Results for films with (100) faces that contain oxygen: minimum direct gap, ionisation energy and electron affinity

The values below are minimum direct gap, ionisation energy and electron affinity of 9 films with (100) faces that contain oxygen, computed with PW91 as implemented in GPAW. These calculations start from structures relaxed with another method, PBE.

```json
[
  {"crystal": "MgCu2O3(100)", "crystal structure": "Pmmn", "film": "8.1 Å", "minimum direct gap (eV)": 0.243, "ionisation energy (eV)": 4.595, "electron affinity (eV)": 4.43},
  {"crystal": "HfO2(100)", "crystal structure": "P4_2/nmc", "film": "5.4 Å", "minimum direct gap (eV)": 2.557, "ionisation energy (eV)": 4.957, "electron affinity (eV)": 2.40},
  {"crystal": "SnO2(100)", "crystal structure": "Pbcn", "film": "7.2 Å", "minimum direct gap (eV)": 1.196, "ionisation energy (eV)": 7.817, "electron affinity (eV)": 6.70},
  {"crystal": "Ta2O5(100)", "crystal structure": "Cmmm", "film": "7.7 Å", "minimum direct gap (eV)": 2.944, "ionisation energy (eV)": 6.546, "electron affinity (eV)": 4.22},
  {"crystal": "SnSiO4(100)", "crystal structure": "P-42_1m", "film": "9.1 Å", "minimum direct gap (eV)": 1.863, "ionisation energy (eV)": 7.463, "electron affinity (eV)": 5.60},
  {"crystal": "ZrO2(100)", "crystal structure": "P4_2/nmc", "film": "9.1 Å", "minimum direct gap (eV)": 3.040, "ionisation energy (eV)": 5.138, "electron affinity (eV)": 2.26},
  {"crystal": "SiGeO4(100)", "crystal structure": "Cmmm", "film": "9.2 Å", "minimum direct gap (eV)": 2.318, "ionisation energy (eV)": 7.854, "electron affinity (eV)": 5.54},
  {"crystal": "TiSiO4(100)", "crystal structure": "Cmmm", "film": "15.7 Å", "minimum direct gap (eV)": 0.937, "ionisation energy (eV)": 7.575, "electron affinity (eV)": 6.64},
  {"crystal": "AlBiO3(100)", "crystal structure": "C2/m", "film": "11.8 Å", "minimum direct gap (eV)": 2.587, "ionisation energy (eV)": 5.960, "electron affinity (eV)": 3.48}
]
```

Crystals with a larger minimum direct gap mostly have a smaller electron affinity, though not without exception. Compare SnO2(100) and MgCu2O3(100): the minimum direct gap is 1.196 eV for SnO2(100) and 0.243 eV for MgCu2O3(100), yet the electron affinity of SnO2(100), 6.70 eV, is larger than that of MgCu2O3(100), 4.43 eV.